# Mean nearest-neighbour distance and density for crystals that contain rubidium: calculated values

For 11 crystals that contain rubidium, the mean nearest-neighbour distance and density were calculated with SevenNet-0, using SevenNet, and are collected in the following table.

```
crystal	mean nearest-neighbour distance (Å)	density (g/cm³)
RbSnCl3 (cubic perovskite)	3.0275	2.95
RbLaHf2O6 (Amm2)	2.2060	7.88
Rb2PtF6 (P-3m1)	2.2191	4.97
RbLaSn2O6 (P4/mmm)	2.2178	6.60
Rb2SiF6 (Fm-3m)	2.0214	3.27
RbLaZrHfO6 (Cm)	2.2047	6.72
Rb2LiInCl6 (R-3m)	2.7664	2.99
RbAlO2 (Pna2_1)	2.0681	3.71
CsRbGeF6 (F-43m)	2.1418	3.70
Rb3NbO8 (I-42m)	1.8954	3.66
Rb2HfI6 (Fm-3m)	3.1497	4.48
```

When the crystals are compared by density and by mean nearest-neighbour distance, no clear connection between the two is found. The density is highest for RbLaHf2O6 (7.88 g/cm³) and lowest for RbSnCl3 (2.95 g/cm³). Averaged over the 3 crystals that contain lanthanum, the density comes to 7.07 g/cm³. The other crystals give a mean of 3.72 g/cm³.